Below are 9 crystals that contain gallium. Their density and volume per atom were calculated using SevenNet-l3i5 as implemented in SevenNet. Note on the columns: the mean atomic mass is taken from the formula, not calculated.

| crystal | structure | density (g/cm³) | volume per atom (Å³) | mean atomic mass (u) |
|---|---|---|---|---|
| Cr3GaB4 | Pmmm | 6.236 | 8.95 | 33.6 |
| GaSbN2 | P-4m2 | 6.183 | 14.74 | 54.9 |
| AlGaIn2As4 | P-42m | 4.881 | 26.62 | 78.3 |
| ZrGa3 | I4/mmm | 7.063 | 17.66 | 75.1 |
| Al2GaInSbAs3 | P1 | 4.520 | 26.87 | 73.1 |
| Ga2CoO4 | spinel | 5.766 | 10.79 | 37.5 |
| Ga7As5P2 | R3m | 4.806 | 22.82 | 66.0 |
| GaBAs2 | R3m | 5.156 | 18.55 | 57.6 |
| Ga4As3N | P-43m | 5.397 | 19.91 | 64.7 |

At the top end, Al2GaInSbAs3 reaches a volume per atom of 26.87 Å³, and at the bottom end Cr3GaB4 has 8.95 Å³. The density generally runs against the volume per atom: where one is larger, the other is usually lower. The tendency does not hold for ZrGa3 against Ga2CoO4: the volume per atom is larger for ZrGa3 (17.66 Å³ against 10.79 Å³), whereas its density is higher (7.063 g/cm³ against 5.766 g/cm³). The higher density of ZrGa3 comes from its heavier atoms, 75.1 u on average against 37.5 u for Ga2CoO4, which outweighs its larger volume per atom. Splitting the table, the 5 crystals that contain arsenic give a mean volume per atom of 22.95 Å³, the remainder 13.04 Å³.